## A table of Poisson's ratio and Fermi velocity for crystals that contain aluminium

This table lists the Poisson's ratio and Fermi velocity of 12 crystals that contain aluminium. All values were calculated with PBEsol in Quantum ESPRESSO.

| crystal | structure | Poisson's ratio | mean Fermi velocity (×10⁵ m/s) |
|---|---|---|---|
| Al2Cd | CdI2 type | 0.4006 | 12.21 |
| AlAu3 | Cu3Au type | 0.4222 | 10.86 |
| AlCu3 | Cu3Au type | 0.3424 | 10.22 |
| AlAg | NiAs type | 0.3682 | 9.57 |
| Al2CuAg | P2/m | 0.3575 | 8.68 |
| Li2AlPt | F-43m | 0.3049 | 8.67 |
| YAlAg2 | Heusler | 0.3986 | 6.63 |
| AlCuPt2 | P4/mmm | 0.3147 | 5.90 |
| ScAlCu2 | Heusler | 0.3030 | 5.67 |
| Al2NiRu | Heusler | 0.2966 | 4.53 |
| TiAlN2 | P-4m2 | 0.3173 | 3.14 |
| Ti2AlCu | P4/mmm | 0.2889 | 3.04 |

In this set, AlAu3 has the highest Poisson's ratio: 0.4222. Ti2AlCu lies at the other end, with 0.2889. There is a trend here. As the Fermi velocity goes up, the Poisson's ratio tends to go up too. Expect some exceptions. Here is a case that breaks the rule. AlCu3 has a Fermi velocity of 10.22 ×10⁵ m/s, YAlAg2 one of 6.63 ×10⁵ m/s. So the Fermi velocity is higher for AlCu3. Its Poisson's ratio is 0.3424, though, and that is lower than 0.3986 for YAlAg2. Look at the 3 crystals that contain silver. On average their Poisson's ratio is 0.3748. For all the others it is 0.3323.